Calculated Grüneisen parameters of crystals of two elements

The values below are calculated, not measured. They give the Grüneisen parameters of 9 crystals of two elements, from PBEsol runs in VASP. Unlike the other columns, the mean atomic mass follows directly from the formula.

| crystal | structure | mean atomic mass (u) | Grüneisen parameter at 300 K |
|---|---|---|---|
| Ga2Se3 | R-3c | 75.27 | 1.568 |
| LaHg | CsCl type | 169.75 | 1.478 |
| TaV3 | Fm-3m | 83.44 | 1.667 |
| AlCu | R-3m | 45.26 | 2.103 |
| Si3Ge | Fmm2 | 39.22 | 0.388 |
| LaZn5 | P6/mmm | 77.63 | 1.928 |
| OsRe | Pmma | 188.22 | 2.181 |
| HfO2 | P2_1/c | 70.16 | 1.136 |
| Al3Ag | Cmmm | 47.20 | 2.337 |

The Grüneisen parameter is largest for Al3Ag (2.337) and smallest for Si3Ge (0.388). In this table, the Grüneisen parameter and the mean atomic mass show no clear relation.